Results for crystals of space group P-4m2, mean nearest-neighbour distance and formation energy

This log entry collects the mean nearest-neighbour distance and formation energy of 10 crystals of space group P-4m2, calculated at the PBEsol level in GPAW. The mean atomic mass follows from the formula alone and is not an output of the runs.

```
crystal     mean atomic mass (u)  mean nearest-neighbour distance (Å)  formation energy (eV/atom)
B2BiAs                     76.38                                2.169                        0.48
Ga2AsN                     57.09                                2.180                       -0.17
Cd3HgS4                    83.26                                2.523                       -0.53
ZrHfS4                     66.33                                2.526                       -1.40
HfPtS4                     83.64                                2.533                       -0.56
ZnSnSe2                    85.51                                2.570                       -0.31
AlGaBi2                   128.67                                2.743                        0.08
RbSrInP2                   69.97                                2.939                       -0.43
RbBaInP2                   79.91                                3.037                       -0.30
LaCeCd3Pb3                154.73                                3.299                       -0.37
```

- The highest formation energy in the table belongs to B2BiAs (0.48 eV/atom), the lowest formation energy to ZrHfS4 (-1.40 eV/atom).
- For this set, mean nearest-neighbour distance shows no obvious dependence on formation energy.
- Among the 3 crystals that contain sulfur, the mean formation energy comes to -0.83 eV/atom, while the others have a mean of -0.15 eV/atom.